Crystals that contain aluminium, computed elastic constant C12, maximum zone-centre phonon frequency without LO shift, Fermi velocity and shear modulus

For 9 crystals that contain aluminium, the elastic constant C12, maximum zone-centre phonon frequency without LO shift, Fermi velocity and shear modulus were calculated in GPAW 26.7.0 with PBE. The results are tabulated here.

```
crystal      structure  C12 (GPa)  max. phonon at Γ, no LO shift (cm⁻¹)  mean Fermi velocity (×10⁵ m/s)  shear modulus (GPa)
AlNi2Mo        Heusler      192.9                                296.30                            3.06                 41.2
Al2CoNi        Heusler      139.2                                340.39                            4.19                 77.1
NbAlW2         Heusler      206.1                                307.23                            4.37                 45.8
AlFeCo2         P4/mmm      146.6                                345.08                            5.25                103.8
LuZnAlPd         F-43m       90.0                                200.73                            6.32                 21.3
LiMgAl    half-Heusler       26.3                                392.52                            8.91                  5.3
Al2Pd     antifluorite       91.5                                269.75                           10.50                 33.2
Al2Au     antifluorite       87.2                                252.27                           11.01                 38.1
Li2AlIn        Heusler       34.9                                337.49                           11.38                 20.3
```

A higher shear modulus mostly goes with a higher elastic constant C12 in this table. Compare Al2CoNi and AlNi2Mo: shear modulus 77.1 GPa against 41.2 GPa, elastic constant C12 139.2 GPa against 192.9 GPa. Despite the higher shear modulus, Al2CoNi has the lower elastic constant C12. For NbAlW2 the elastic constant C12 is 206.1 GPa, the highest elastic constant C12 listed. For LiMgAl it is 26.3 GPa, the lowest elastic constant C12 listed.